**C-axis lattice thermal conductivity at 300 K and bulk modulus across crystals of three elements**

The table covers 6 crystals of three elements. Each row gives the c-axis lattice thermal conductivity at 300 K and bulk modulus as calculated with PBEsol in Quantum ESPRESSO.

```
crystal	c-axis lattice thermal conductivity at 300 K (W/(m K))	bulk modulus (GPa)
AlGa2N3 (I-4m2)	83.8	193.97
TiSi2C3 (I-4m2)	51.0	199.64
CuScO2 (R-3m)	15.1	149.32
YInN2 (I4_1/amd)	9.0	169.27
CaSb2O6 (P-31m)	4.9	103.34
MgCdSe2 (R-3m)	1.7	67.88
```

There is a tendency for the bulk modulus to be higher where the c-axis lattice thermal conductivity at 300 K is higher. Compare AlGa2N3 with TiSi2C3: at 83.8 W/(m K) against 51.0 W/(m K), the c-axis lattice thermal conductivity at 300 K of AlGa2N3 is higher, while its bulk modulus of 193.97 GPa is lower than the 199.64 GPa of TiSi2C3.